The following table holds calculated values. It gives the density, mean nearest-neighbour distance and band gap for 11 crystals that contain lead. The calculations used AM05 in Quantum ESPRESSO. One should expect AM05 to give band gaps somewhat below the measured values.

| crystal | structure | density (g/cm³) | mean nearest-neighbour distance (Å) | band gap (eV) |
|---|---|---|---|---|
| Sr2ZrPbO6 | P4/mmm | 6.466 | 2.25 | 1.81 |
| Li2InPb | Heusler | 6.926 | 2.97 | 0.00 |
| Ba2ZrPbO6 | P4/mmm | 7.298 | 2.27 | 1.42 |
| Ba2TiPbO6 | Fm-3m | 7.368 | 2.17 | 1.43 |
| PbZrO3 | P4mm | 7.910 | 2.13 | 2.17 |
| PbTe | rock salt | 8.243 | 3.23 | 0.69 |
| BaPbO3 | cubic perovskite | 8.335 | 2.32 | 0.00 |
| MgMoPb2O6 | I4/m | 8.351 | 2.07 | 1.46 |
| SnPbO3 | P4mm | 8.976 | 2.14 | 1.07 |
| PbO2 | Pa-3 | 10.183 | 2.20 | 0.00 |
| Au2Pb | cubic Laves | 15.897 | 2.97 | 0.00 |

Compare Ba2TiPbO6 with PbO2. Their mean nearest-neighbour distance is close, at 2.17 Å and 2.20 Å. Their band gap is clearly different, at 1.43 eV and 0.00 eV. The table shows a tendency. The band gap mostly falls as the mean nearest-neighbour distance grows. Sr2ZrPbO6 and SnPbO3 form an exception. Sr2ZrPbO6 has the larger mean nearest-neighbour distance of the two, with 2.25 Å against 2.14 Å. Its band gap, however, is larger, with 1.81 eV against 1.07 eV. The comparison of PbTe with BaPbO3 also runs against the tendency. The mean nearest-neighbour distance is 3.23 Å for PbTe and 2.32 Å for BaPbO3, so it is larger for PbTe. The band gap is 0.69 eV for PbTe and 0.00 eV for BaPbO3, so it is larger for PbTe. The 3 crystals that contain zirconium have a mean band gap of 1.80 eV. The remaining crystals have a mean of 0.58 eV.